### Computed defect formation energy, outward shift of the neighbours and density of states near the Fermi level for point defects in crystals that contain sulfur

The values below are calculated with PBEsol in VASP and cover the defect formation energy, outward shift of the neighbours and density of states near the Fermi level of 7 point defects in crystals that contain sulfur.

| crystal | crystal structure | defect | defect formation energy (eV) | mean outward shift of neighbours (Å) | DOS within 0.4 eV of the Fermi level (states/eV per atom) |
|---|---|---|---|---|---|
| Hf2S | P6_3/mmc | Hf vacancy, cell of 23 atoms | 3.139 | -0.004 | 0.521 |
| Mg5TeS4 | R-3m | Mg vacancy (site 3 of 3), cell of 29 atoms | 3.033 | 0.082 | 0.171 |
| Cd2SeS | R-3m | S vacancy, cell of 27 atoms | 1.882 | 0.202 | 0.128 |
| Pt3Se4S2 | C2/m | Pt-on-S antisite, cell of 27 atoms | 0.586 | -0.024 | 0.226 |
| NiSbS | P2_13 | S-on-Sb antisite, cell of 24 atoms | 0.580 | -0.188 | 0.495 |
| Sn4Te3SeS4 | R3m | Sn-on-Te antisite, cell of 24 atoms | 0.299 | 0.005 | 0.360 |
| Na4MnSN2 | P4/mmm | S-on-N antisite, cell of 32 atoms | -0.934 | 0.161 | 0.283 |

The defect formation energy and the density of states near the Fermi level show no clear relation in this table. The Hf vacancy in Hf2S has the highest defect formation energy in the table (3.139 eV), and the S-on-N antisite in Na4MnSN2 has the lowest defect formation energy (-0.934 eV). Close agreement in defect formation energy, 0.586 eV for the Pt-on-S antisite in Pt3Se4S2 and 0.580 eV for the S-on-Sb antisite in NiSbS, comes with a clear difference in density of states near the Fermi level, 0.226 states/eV per atom and 0.495 states/eV per atom.

The energies given here are for neutral defects, with the pure elements as the source and sink of atoms.